### Crystals of space group Immm that contain palladium: formation energy, Fermi velocity, density of states near the Fermi level and lattice parameter a

The table below lists the calculated formation energy, Fermi velocity, density of states near the Fermi level and lattice parameter a of 6 crystals of space group Immm that contain palladium. All values were obtained with LDA in SIESTA.

| crystal | formation energy (eV/atom) | mean Fermi velocity (×10⁵ m/s) | DOS within 0.2 eV of the Fermi level (states/eV per atom) | a (Å) |
|---|---|---|---|---|
| PdRh2 | 0.077 | 3.3 | 1.69 | 2.69 |
| Pd2Mo | −0.161 | 4.7 | 0.67 | 2.70 |
| In2Pd | −0.286 | 11.7 | 0.22 | 3.57 |
| NbPd2 | −0.483 | 5.7 | 0.59 | 2.78 |
| TaPd2 | −0.515 | 5.5 | 0.56 | 2.82 |
| TiPd2 | −0.680 | 3.9 | 0.54 | 2.97 |

A higher formation energy usually goes along with a smaller lattice parameter a, although the pattern is not strict. The tendency does not hold everywhere. For In2Pd, the formation energy is −0.286 eV/atom, above the −0.515 eV/atom of TaPd2, but the lattice parameter a of In2Pd, 3.57 Å, is larger than that of TaPd2, 2.82 Å. The spread in formation energy is bounded by TiPd2, at −0.680 eV/atom, and PdRh2, at 0.077 eV/atom.